### Density of states near the Fermi level and change in volume per atom for a set of point defects in crystals that contain titanium

Below, 14 point defects in crystals that contain titanium are listed together with their density of states near the Fermi level and change in volume per atom. All values were obtained from calculations with r2SCAN in VASP.

| crystal | crystal structure | defect | DOS within 0.4 eV of the Fermi level (states/eV per atom) | change in volume (%) |
|---|---|---|---|---|
| Ti2Ag | I4/mmm | Pt-doped, cell of 27 atoms | 0.649 | −0.8 |
| Ti3CN2 | P-3m1 | Sn-doped, cell of 24 atoms | 0.389 | 2.9 |
| Ti4As3 | I-43d | Ga-doped, cell of 28 atoms | 0.701 | 0.0 |
| TiMoCN | P3m1 | Si-doped, cell of 32 atoms | 0.473 | 3.6 |
| ThTiB4 | Cmmm | 12.5% C | 0.240 | −2.6 |
| Ti5Al10Ru | P4mm | 10% Hf | 0.479 | 1.0 |
| ZrTi2N3 | P-3m1 | 11.1% Nb | 0.388 | −0.5 |
| TiC | rock salt | B-doped, cell of 32 atoms | 0.156 | 0.8 |
| Hf3TiC2N2 | R3m | 16.7% Zr | 0.255 | 0.6 |
| TiCrP | P-62m | 16.7% As | 0.615 | 1.9 |
| Ti2PBr | P-6m2 | 25% Se, +2% biaxial strain in the (0001) plane | 0.832 | −2.0 |
| TiAl | P4/mmm | 25% B | 0.723 | −8.4 |
| Ti5Al2C3 | R-3m | 16.7% In | 0.327 | 1.2 |
| Ti3WC4 | R-3m | 16.7% V | 0.322 | −1.5 |

Values of change in volume per atom extend from −8.4 %, calculated for TiAl with 25% B, up to 3.6 %, calculated for Si-doped TiMoCN. The density of states near the Fermi level shows no clear dependence on the change in volume per atom among these crystals. The 6 crystals that contain carbon have a mean change in volume per atom of 1.3 %, against −1.4 % for the remaining ones.